**Calculated elastic constant C13, transverse speed of sound and minimum optical phonon frequency of crystals that contain antimony**

Set: 10 crystals that contain antimony. Quantities: elastic constant C13, transverse speed of sound and minimum optical phonon frequency. Source: LDA calculations in VASP.

| crystal | structure | C13 (GPa) | transverse speed of sound (km/s) | min. optical phonon at Γ (cm⁻¹) |
|---|---|---|---|---|
| Li2TaSbO6 | R3 | 103.76 | 4.00 | 174 |
| B3SbAsP | P3m1 | 45.31 | 4.79 | 105 |
| Al2GaSbP2 | P3m1 | 39.35 | 3.18 | 54 |
| In2SbAs | P-4m2 | 41.76 | 1.99 | 35 |
| Ga3SbAsP | P3m1 | 35.14 | 2.80 | 47 |
| In5SbAs2P2 | I-4m2 | 47.91 | 2.26 | 33 |
| AlBSbN | R3m | 57.68 | 3.44 | 77 |
| Al5SbAs2P2 | I-4m2 | 57.43 | 3.41 | 60 |
| InAlSb2 | P-4m2 | 39.63 | 2.23 | 48 |
| B6Sb5P | P3m1 | 42.24 | 3.98 | 59 |

Of all entries, Li2TaSbO6 shows the highest minimum optical phonon frequency, 174 cm⁻¹. At the other end is In5SbAs2P2, with 33 cm⁻¹. In most cases, where the transverse speed of sound is higher, the minimum optical phonon frequency is higher.

Compare B3SbAsP and Li2TaSbO6. B3SbAsP has the higher transverse speed of sound, 4.79 km/s against 4.00 km/s. Its minimum optical phonon frequency, 105 cm⁻¹, is still lower than the 174 cm⁻¹ of Li2TaSbO6. Li2TaSbO6 and B6Sb5P nearly match in transverse speed of sound (4.00 km/s, 3.98 km/s). In minimum optical phonon frequency they are well apart (174 cm⁻¹, 59 cm⁻¹).